# Mean nearest-neighbour distance and elastic constant C12 across crystals of space group P-6m2

Here are mean nearest-neighbour distance and elastic constant C12 for 15 crystals of space group P-6m2. None of these are measured. They were calculated with SevenNet-l3i5 in SevenNet 0.13.0.

| crystal | mean nearest-neighbour distance (Å) | C12 (GPa) |
|---|---|---|
| Sc2AlBiO6 | 2.053 | 193.61 |
| Na2LiBiO4 | 2.186 | 100.10 |
| Ta2NbVC4 | 2.234 | 156.67 |
| NbAlMoC | 2.320 | 106.49 |
| Ti2Se2O | 2.332 | 98.65 |
| InNi4Si | 2.377 | 204.34 |
| Ni4GeSn | 2.437 | 190.97 |
| Sc4AlGeC2 | 2.471 | 60.91 |
| FeNiIr2 | 2.542 | 284.33 |
| Ru4SiPb | 2.567 | 304.56 |
| EuAl9PdRh | 2.616 | 93.02 |
| RbIn6Ni4 | 2.689 | 46.43 |
| PdPt5 | 2.786 | 196.47 |
| Ti6PdIr | 2.808 | 153.00 |
| Sc2AlBi3 | 3.020 | 37.14 |

Ru4SiPb has the highest elastic constant C12, at 304.56 GPa. Sc2AlBi3 has the lowest, at 37.14 GPa. There is no clear link between mean nearest-neighbour distance and elastic constant C12 in these data. Compare Ni4GeSn and Sc4AlGeC2. The mean nearest-neighbour distance is almost equal (2.437 Å, 2.471 Å). The elastic constant C12 is not (190.97 GPa, 60.91 GPa).